The table lists the change in volume per atom and density of states near the Fermi level of 14 point defects in crystals that contain titanium. All values were calculated with PBEsol in GPAW.

```
crystal      crystal structure                                          defect  change in volume (%)  DOS within 0.4 eV of the Fermi level (states/eV per atom)
TiMo                 CsCl type                       V-doped, cell of 32 atoms                  -0.2                                                       1.47
TiPt8                   I4/mmm                                        12.5% Ni                  -2.9                                                       0.90
TiCd                    P4/nmm                                          25% Pb                   5.7                                                       0.72
Ti2CuAu                   P4mm                                          25% Zr                   4.9                                                       0.59
Ti2Al9W                 P4/mmm                      Zr-doped, cell of 24 atoms                   1.6                                                       0.58
Ti2Al2RhRu3             P4/mmm                      Mn-doped, cell of 32 atoms                  -0.8                                                       0.48
TiPd2MoSi4              P4/mmm                      Au-doped, cell of 32 atoms                   0.9                                                       0.48
HfTiSi2                 P2_1/m                                           25% W                  -2.8                                                       0.43
HfTi3Si4                    Pm                                        12.5% As                   0.7                                                       0.41
ZrHf2TiSi4                  Pm  25% Y, +4.5% biaxial strain in the (001) plane                   1.9                                                       0.38
Ti3Nb3Al2C4               P3m1                                          25% Hg                   1.5                                                       0.37
Ti2TaSiC2                 P3m1                                          25% Ga                   1.0                                                       0.34
TiSi2                     Fddd                       W-doped, cell of 36 atoms                  -0.5                                                       0.32
TiTaC2                    R-3m                       W-doped, cell of 28 atoms                   0.0                                                       0.30
```

The table shows no clear relation between the change in volume per atom and the density of states near the Fermi level.